The bulk modulus and longitudinal speed of sound of 13 crystals of space group Pm-3m are tabulated below. I obtained them from calculations with PET-MAD-S 1.6, carried out in UPET. Mean atomic mass is fixed by the formula, so it is not a result of these calculations.

```
crystal   bulk modulus (GPa)  longitudinal speed of sound (km/s)  mean atomic mass (u)
Sc3HfN4                223.4                               8.281                  46.2
Zr3TaC4                218.3                               7.170                  62.8
Sc3AlN4                213.9                              10.233                  27.2
BaB6                   144.7                               8.271                  28.9
Sc3InC                  97.5                               6.666                  52.3
ScZn3B                  91.4                               4.184                  50.4
Ca4SO3                  89.2                               7.662                  30.0
Sn3PbF8                 78.7                               4.250                  59.6
CaPb3F8                 75.3                               4.061                  67.8
Ca4S3O                  65.6                               6.960                  34.1
CaSn3Te4                40.1                               3.465                 113.3
Na4Br3F                 24.7                               3.769                  43.8
CsK3Cl4                 16.7                               3.560                  49.0
```

Sorting the table by bulk modulus puts most crystals in a similar order by longitudinal speed of sound, so a higher bulk modulus usually means a higher longitudinal speed of sound. One exception is ScZn3B: its bulk modulus is higher than that of Ca4S3O (91.4 GPa against 65.6 GPa), yet its longitudinal speed of sound is lower (4.184 km/s against 6.960 km/s). The 4 crystals that contain scandium have a mean bulk modulus of 156.6 GPa. For the others the mean is 83.7 GPa.